### Density and mean nearest-neighbour distance calculated for crystals of four elements

In this example, 14 crystals of four elements are compared. Their density and mean nearest-neighbour distance were calculated with PBEsol, using VASP 6.6.1. The mean atomic mass in the table is not a result of the calculations. It follows directly from the formula.

```
crystal       structure  mean atomic mass (u)  density (g/cm³)  mean nearest-neighbour distance (Å)
NaYAsBr          P4/mmm                  66.7              4.5                                2.859
AlGa3InAs5          R3m                  72.6              5.1                                2.467
Zr2TiNbO8          Pmmm                  37.6              5.2                                2.027
Y2Sc2GaN5        I4/mmm                  40.7              5.5                                2.159
ScGa2InN4            P1                  44.4              5.7                                1.992
Ge3Sn2Te3Se2         Cm                  99.6              6.2                                2.768
Ti4Ni4Si3Ge          Pm                  48.6              6.2                                2.386
In2BiSbTe4         C2/m                 133.8              7.1                                3.126
TiAl4Co6Mo       I4/mmm                  50.4              7.2                                2.460
TiNb2CN2          P-6m2                  45.6              7.2                                2.188
CaHf2W2S6        P4/mmm                  87.0              7.6                                2.500
BaSrHgBi2          Ima2                 168.7              7.6                                3.128
SrCaPd8Sn4         I422                 103.8              8.8                                2.746
VNi2Pd3Ge3         Amm2                  78.4              9.4                                2.438
```

The largest mean nearest-neighbour distance in the table is found for BaSrHgBi2 (3.128 Å), and the smallest mean nearest-neighbour distance for ScGa2InN4 (1.992 Å). It can be seen that mean atomic mass and mean nearest-neighbour distance mostly rise together: the crystals with a higher mean atomic mass usually have a larger mean nearest-neighbour distance. Not all crystals follow the trend, as CaHf2W2S6 and NaYAsBr show. The mean atomic mass is higher for CaHf2W2S6 (87.0 u versus 66.7 u), but the mean nearest-neighbour distance of CaHf2W2S6, 2.500 Å, is smaller than that of NaYAsBr, 2.859 Å.